Calculation of band gap, electron affinity and ionisation energy for single layers

This table contains 10 single layers. Their band gap, electron affinity and ionisation energy were computed in GPAW 26.7.0 with PBE0@PBE. Before the values were calculated, the structures were relaxed with r2SCAN.

| crystal | band gap (eV) | electron affinity (eV) | ionisation energy (eV) |
|---|---|---|---|
| ZrHf3Se5S3 | 2.2 | 4.4 | 6.6 |
| BiSbBr2O2 | 3.3 | 4.4 | 7.7 |
| ZrHf3Se8 | 2.1 | 4.3 | 6.4 |
| Pb3BiSb5Te12 | 1.8 | 3.9 | 5.7 |
| ZrNCl | 3.8 | 3.9 | 7.7 |
| In2SeS | 3.1 | 3.9 | 6.9 |
| PbI2 | 3.9 | 3.3 | 7.3 |
| Cd2I2BrCl | 4.2 | 3.2 | 7.4 |
| GaTe | 2.8 | 3.2 | 6.0 |
| HfGeO3 | 4.8 | 2.1 | 6.9 |

The band gap ranges from 1.8 eV for Pb3BiSb5Te12 to 4.8 eV for HfGeO3. Crystals with a higher ionisation energy tend to have a larger band gap as well. This tendency is not followed by BiSbBr2O2 and HfGeO3. Although BiSbBr2O2 has the higher ionisation energy (7.7 eV, compared with 6.9 eV for HfGeO3), its band gap of 3.3 eV is smaller than the 4.8 eV of HfGeO3.